## Calculated ionisation energy, electron affinity and minimum direct gap, films that contain cadmium

Runs in VASP with revTPSS gave the ionisation energy, electron affinity and minimum direct gap of the 9 films that contain cadmium listed in the table. Before these runs, the structures had been relaxed using r2SCAN.

```
crystal            crystal structure    film  ionisation energy (eV)  electron affinity (eV)  minimum direct gap (eV)
CdF2(111)                   fluorite  12.5 Å                     8.2                   4.837                     3.63
CdHgS2(110)                   Pmn2_1  14.6 Å                     5.7                   4.704                     1.03
Cd3Se2S(010)                  Cmc2_1  11.0 Å                     5.8                   4.379                     1.43
CdGeAs2(110)                   I-42d   8.4 Å                     5.0                   4.342                     0.90
Cd2SeS(100)                   Pmn2_1   8.6 Å                     5.9                   4.193                     1.70
HgCdTe2(11-20)                   R3m   9.4 Å                     5.2                   4.054                     1.10
MgCd2Te2Se(11-20)               P3m1   8.9 Å                     5.6                   3.631                     1.95
CdSe(11-20)                 wurtzite   4.3 Å                     6.0                   3.605                     2.36
CsCdBr3(10-10)              P6_3/mmc   6.6 Å                     5.8                   2.265                     3.55
```

The highest ionisation energy in the table was found for CdF2(111), at 8.2 eV. The lowest ionisation energy was that of CdGeAs2(110), at 5.0 eV. The table showed a tendency for the minimum direct gap to be larger in crystals whose ionisation energy was higher. Against this tendency, the minimum direct gap of Cd3Se2S(010) (1.43 eV) was smaller than that of MgCd2Te2Se(11-20) (1.95 eV), even though Cd3Se2S(010) had the higher ionisation energy (5.8 eV against 5.6 eV). Similar ionisation energy did not mean similar minimum direct gap here. For Cd2SeS(100) and CsCdBr3(10-10) the ionisation energy was 5.9 eV and 5.8 eV, while the minimum direct gap was 1.70 eV and 3.55 eV.